### Crystals of space group P6_3/mmc, calculated c-axis Drude plasma energy, formation energy and c-axis product of resistivity and mean free path

Calculations with PBEsol in the unnamed code gave the c-axis Drude plasma energy, formation energy and c-axis product of resistivity and mean free path shown here. The set covers 7 crystals of space group P6_3/mmc.

| crystal | c-axis Drude plasma energy (eV) | formation energy (eV/atom) | c-axis product of resistivity and mean free path (×10⁻¹⁶ Ω m²) |
|---|---|---|---|
| Sc2Al | 3.9 | -0.356 | 8.091 |
| LaCuSi | 1.5 | -0.619 | 68.207 |
| LaZnSi | 2.8 | -0.665 | 19.370 |
| CdCuSi | 9.4 | 0.209 | 6.268 |
| IrB2 | 7.5 | -0.080 | 5.324 |
| NaIn2 | 8.0 | -0.128 | 8.679 |
| Ti2Al | 3.8 | -0.315 | 9.611 |

Top of the range in formation energy: CdCuSi, 0.209 eV/atom. Bottom: LaZnSi, -0.665 eV/atom. A higher formation energy usually goes with a higher c-axis Drude plasma energy in this table. Not all pairs follow the trend. LaCuSi has a higher formation energy than LaZnSi (-0.619 eV/atom vs. -0.665 eV/atom). Its c-axis Drude plasma energy is lower, though: 1.5 eV vs. 2.8 eV.